Point defects in crystals that contain cadmium and their calculated change in volume per atom and substitution energy

The change in volume per atom and substitution energy given below for 10 point defects in crystals that contain cadmium come from calculations with PBE in VASP.

\begin{tabular}{lrrrr}
\hline
crystal & crystal structure & defect & change in volume (\%) & substitution energy (eV) \\
\hline
AlInCdO4 & Imma & P-doped, cell of 28 atoms & 4.024 & 5.902 \\
CdO & rock salt & P-doped, cell of 32 atoms & 3.316 & 3.865 \\
CdHgS2 & P3m1 & As-doped, cell of 36 atoms & 0.585 & 1.498 \\
ScCd3 & P6\_3/mmc & Zr-doped, cell of 24 atoms & -0.294 & 0.508 \\
HfCdAu2Sn2 & R3m & Sb-doped, cell of 24 atoms & 0.792 & 0.401 \\
Li2CdPb & Heusler & Hg-doped, cell of 32 atoms & -0.030 & -0.180 \\
MgZn4CdO6 & P3m1 & Ga-doped, cell of 36 atoms & 0.329 & -0.613 \\
VInCd2As4 & I-4 & Mg-doped, cell of 32 atoms & -0.369 & -0.734 \\
CdPt5As & P4/mmm & Si-doped, cell of 28 atoms & -0.770 & -1.242 \\
ZnCd3O4 & P-43m & Mg-doped, cell of 32 atoms & -0.091 & -2.451 \\
\hline
\end{tabular}

There is a general tendency for the substitution energy to be higher where the change in volume per atom is larger. A counterexample is Ga-doped MgZn4CdO6, whose change in volume per atom (0.329 %) is larger than that of Zr-doped ScCd3 (-0.294 %) but whose substitution energy (-0.613 eV) is lower than the value for Zr-doped ScCd3 (0.508 eV).

Defect energies are given for neutral defects, with the pure elements as the source and sink of atoms.